Crystals that contain germanium and their calculated mean nearest-neighbour distance and minimum direct gap

All values of mean nearest-neighbour distance and minimum direct gap in the table refer to 7 crystals that contain germanium and were computed with SIESTA at the PBEsol level.

```
crystal	structure	mean nearest-neighbour distance (Å)	minimum direct gap (eV)
Sc2GeTe3Se	Imm2	2.7666	0.213
GeSnTe2	Cm	2.9329	0.284
Ge2SnTe3	Cm	2.9083	0.363
SiGe2PbO8	P2	1.8490	0.693
ZrGe3Sn2O9	Cmmm	2.0570	1.453
Ti3GeO8	P2/m	1.9300	1.507
Mg3ZnGe2O8	R-3m	1.8850	2.173
```

Of all entries, GeSnTe2 shows the largest mean nearest-neighbour distance, 2.9329 Å, and SiGe2PbO8 the smallest, 1.8490 Å. The minimum direct gap tends to decrease as the mean nearest-neighbour distance increases, so that crystals whose mean nearest-neighbour distance is larger mostly show a smaller minimum direct gap.

For Ti3GeO8 and SiGe2PbO8 the tendency does not hold. With 1.9300 Å, the mean nearest-neighbour distance of Ti3GeO8 is larger than the 1.8490 Å of SiGe2PbO8, yet its minimum direct gap, 1.507 eV, is larger than 0.693 eV. SiGe2PbO8 and Mg3ZnGe2O8 are almost equal in mean nearest-neighbour distance, at 1.8490 Å and 1.8850 Å, but their minimum direct gaps of 0.693 eV and 2.173 eV are clearly distinct.